For this comparison I took 11 crystals of three elements and calculated their density and volume per atom with PET-OMat-S, using UPET. Unlike the other values, the mean atomic mass comes straight from the chemical formula.

```
crystal	structure	mean atomic mass (u)	density (g/cm³)	volume per atom (Å³)
Mg3B2O6	Pnnm	17.3	3.0	9.586
MgMnO2	R3m	27.8	3.5	13.279
LiNbO3	P2_1/c	29.6	3.9	12.580
Sc3TlB	Pm-3m	70.0	5.6	20.660
Ga2BiAs	P-4m2	105.8	6.2	28.556
HfNiSi2	Pmn2_1	73.3	8.6	14.212
Ir3RuO8	Cmmm	67.1	10.2	10.879
CoPt3Si4	Cm	94.6	10.9	14.405
PdPtSi	Amm2	109.9	12.5	14.616
TiCuW2	R3m	119.8	12.7	15.624
CrW2N3	Cm	76.9	13.1	9.735
```

I see a general tendency for the volume per atom to be larger when the mean atomic mass is higher. It is a tendency, not a law. The rule does not hold for CoPt3Si4 compared with Sc3TlB. Its mean atomic mass is higher (94.6 u versus 70.0 u), but its volume per atom is smaller (14.405 Å³ versus 20.660 Å³). Of all the crystals in the table, Ga2BiAs has the largest volume per atom, 28.556 Å³. The smallest volume per atom, 9.586 Å³, belongs to Mg3B2O6.